Using HSEsol in VASP, we calculated the band gaps of 14 crystals with the wurtzite structure, and the results are listed below. Before these calculations, the crystal structures were relaxed with r2SCAN. Unlike the other columns, the mean atomic mass comes straight from the formula rather than from the calculations.

```
crystal  band gap (eV)  mean atomic mass (u)
BN                6.41                  12.4
InN               0.63                  64.4
AlP               2.60                  29.0
AlSb              1.55                  74.4
MgS               4.42                  28.2
HgS               0.34                 116.3
SiSn              0.70                  73.4
CdTe              1.36                 120.0
GeC               3.18                  42.3
InAs              0.34                  94.9
CdO               1.01                  64.2
ZnS               3.31                  48.7
CdSe              1.42                  95.7
ZnO               2.37                  40.7
```

A larger band gap mostly comes with a lower mean atomic mass in this table, though not in every case. Counterexample: CdSe, band gap 1.42 eV, mean atomic mass 95.7 u, against InN, band gap 0.63 eV, mean atomic mass 64.4 u. The band gap is larger for CdSe, the mean atomic mass higher. A further exception is AlSb compared with CdO. Its band gap is larger, 1.55 eV against 1.01 eV, but its mean atomic mass of 74.4 u is higher than the 64.2 u of CdO.